Table of maximum zone-centre phonon frequency without LO shift, shear modulus and transverse speed of sound for crystals that contain ruthenium

For 20 crystals that contain ruthenium, the table gives the maximum zone-centre phonon frequency without LO shift, shear modulus and transverse speed of sound as calculated with SevenNet-0 in SevenNet.

```
crystal       structure  max. phonon at Γ, no LO shift (cm⁻¹)  shear modulus (GPa)  transverse speed of sound (km/s)
Al2FeRu          P4/mmm                                 327.7                69.97                              3.21
Ba2RuSnO6        P4/mmm                                 620.1                68.89                              3.15
Ta3RuO8             R-3                                 612.0                68.16                              2.63
Sr3TiRu2O9         Cmmm                                 693.0                63.33                              3.30
TaVRu2O8           Cmm2                                 660.3                61.33                              2.96
CoNiRu               Cm                                 288.7                59.73                              2.43
RuWO4            I4_1md                                 674.4                58.42                              2.64
AlRu          CsCl type                                 195.7                57.55                              2.71
HfRuSn2O6          C2/m                                 714.8                56.99                              2.71
Al2CoRu          P4/mmm                                 359.2                55.78                              2.82
Al5CoCuIrRu2         Pm                                 363.7                50.86                              2.48
Sr2RuPbO6        P4/mmm                                 661.5                48.15                              2.70
NiAgRu2            P4mm                                 323.8                41.02                              1.95
TaRhRu2          P4/mmm                                 154.1                40.19                              1.72
Co2CuRu            C2/m                                 248.1                34.66                              1.88
Nb2CuRu            Cmmm                                 215.0                28.89                              1.77
LuAg2RuO4          C2/m                                 529.6                28.25                              1.88
HfRu          CsCl type                                  72.4                27.28                              1.42
Zr3Ni2RuSi3        P3m1                                 315.6                24.15                              1.99
NiRuGe2            P2_1                                 256.9                13.88                              1.24
```

HfRuSn2O6 shows the highest maximum zone-centre phonon frequency without LO shift in the table, at 714.8 cm⁻¹, while HfRu has the lowest, at 72.4 cm⁻¹. Most crystals that have a higher transverse speed of sound also show a higher maximum zone-centre phonon frequency without LO shift.

The tendency does not hold for AlRu and LuAg2RuO4. With 2.71 km/s against 1.88 km/s, AlRu has the higher transverse speed of sound, yet its maximum zone-centre phonon frequency without LO shift (195.7 cm⁻¹) is lower than that of LuAg2RuO4 (529.6 cm⁻¹). Al2FeRu and RuWO4 likewise go against it. With 3.21 km/s, Al2FeRu has a higher transverse speed of sound than RuWO4 with 2.64 km/s, yet the maximum zone-centre phonon frequency without LO shift of Al2FeRu (327.7 cm⁻¹) is lower than that of RuWO4 (674.4 cm⁻¹). A nearly equal transverse speed of sound (2.71 km/s for AlRu, 2.70 km/s for Sr2RuPbO6) does not bring a similar maximum zone-centre phonon frequency without LO shift here, since the values are 195.7 cm⁻¹ and 661.5 cm⁻¹. On average, the maximum zone-centre phonon frequency without LO shift comes to 645.7 cm⁻¹ for the 8 crystals that contain oxygen and to 260.1 cm⁻¹ for the rest.